For 8 crystals with the Heusler structure that contain palladium I computed Fermi velocity, density of states near the Fermi level and lattice parameter a at the r2SCAN level in VASP 6.6.1. The table gives the values.

```
crystal  mean Fermi velocity (×10⁵ m/s)  DOS within 0.2 eV of the Fermi level (states/eV per atom)  a (Å)
AuPd2Sn                            9.91                                                        0.4   6.46
AgPd2Sn                            9.89                                                        0.4   6.45
CuPd2Sn                            9.68                                                        0.4   6.28
InAuPd2                            9.50                                                        0.4   6.45
MnGaPd2                            7.69                                                        0.4   6.17
LiPd2Ge                            7.66                                                        0.4   6.03
FePd2Pt                            3.37                                                        0.7   6.18
FeCoPd2                            1.98                                                        1.7   6.01
```

Sorting by lattice parameter a shows a tendency: the crystals with a larger lattice parameter a mostly have a higher Fermi velocity. InAuPd2 and CuPd2Sn are an exception. InAuPd2 has the larger lattice parameter a (6.45 Å against 6.28 Å). Yet its Fermi velocity is lower, at 9.50 ×10⁵ m/s against 9.68 ×10⁵ m/s.